# Calculated density and volume per atom for crystals of two elements

This entry collects density and volume per atom of 9 crystals of two elements. We calculated everything with PBE, using VASP 6.6.1. The mean atomic mass is not a calculated result. It follows directly from the formula.

```
crystal	structure	mean atomic mass (u)	density (g/cm³)	volume per atom (Å³)
VBe3	Cu3Au type	19.5	3.40	9.5
GaH2	P6/mmm	23.9	4.73	8.4
SiGe3	P-62m	61.5	4.85	21.1
Nb2H	Pn-3m	62.3	7.56	13.7
Eu2O3	P-3m1	70.4	7.93	14.7
La3N2	Pm-3m	88.9	6.37	23.2
InAs	Fd-3m	94.9	6.94	22.7
CaSb4	C2/m	105.4	5.39	32.5
EuBi	CsCl type	180.5	8.68	34.5
```

In most cases the crystal with the higher mean atomic mass also has the higher density. CaSb4 and Nb2H don't fit this. The mean atomic mass of CaSb4 is higher (105.4 u vs. 62.3 u), but its density of 5.39 g/cm³ is lower than the 7.56 g/cm³ of Nb2H. Why is CaSb4 less dense than Nb2H when its atoms are heavier? They take up more space, 32.5 Å³ per atom against 13.7 Å³, and density is simply mean atomic mass divided by volume per atom.

The PBE volumes are usually a bit larger than measured ones, which means the densities are a bit too low.